Densities of states near the Fermi level of crystals of space group P4/mmm, as calculated

For 15 crystals of space group P4/mmm we calculated the densities of states near the Fermi level with rSCAN in GPAW, and the table collects the results. The crystal structures were relaxed beforehand with PBEsol, and these calculations start from those structures. We didn't compute the mean atomic mass. It is set by the formula of each crystal.

```
crystal    DOS within 0.2 eV of the Fermi level (states/eV per atom)  mean atomic mass (u)
SrLi2CdH6                                                      0.051                  22.0
WMoSi4                                                         0.072                  65.4
MgScHC                                                         0.123                  20.6
NbWSi4                                                         0.222                  64.8
Ga2Cu                                                          0.230                  67.7
HfTaC2                                                         0.248                  95.9
ZrZn2Al                                                        0.302                  62.2
NiCu5                                                          0.421                  62.7
TiNiSi2                                                        0.449                  40.7
SrMg2Tl                                                        0.471                  85.2
SrMg2Pb                                                        0.491                  85.9
ScNbGa2                                                        0.602                  69.3
FeAuPt2                                                        0.634                 160.7
IrRu                                                           0.866                 146.6
NiMo                                                           0.998                  77.3
```

The density of states near the Fermi level is highest for NiMo (0.998 states/eV per atom) and lowest for SrLi2CdH6 (0.051 states/eV per atom). Roughly speaking, the crystals that have the higher mean atomic mass are also the ones with the higher density of states near the Fermi level, though there are exceptions. Not every pair fits. For WMoSi4 the mean atomic mass is 65.4 u and for TiNiSi2 it is 40.7 u, so WMoSi4 is ahead there. Its density of states near the Fermi level, however, is lower: 0.072 states/eV per atom for WMoSi4, 0.449 states/eV per atom for TiNiSi2. Look also at HfTaC2 and ScNbGa2. Here HfTaC2 has the higher mean atomic mass, 95.9 u against 69.3 u, while its density of states near the Fermi level, at 0.248 states/eV per atom, is lower than that of ScNbGa2, which is 0.602 states/eV per atom. The 3 crystals that contain nickel have a mean density of states near the Fermi level of 0.623 states/eV per atom. For the rest, the mean is 0.359 states/eV per atom.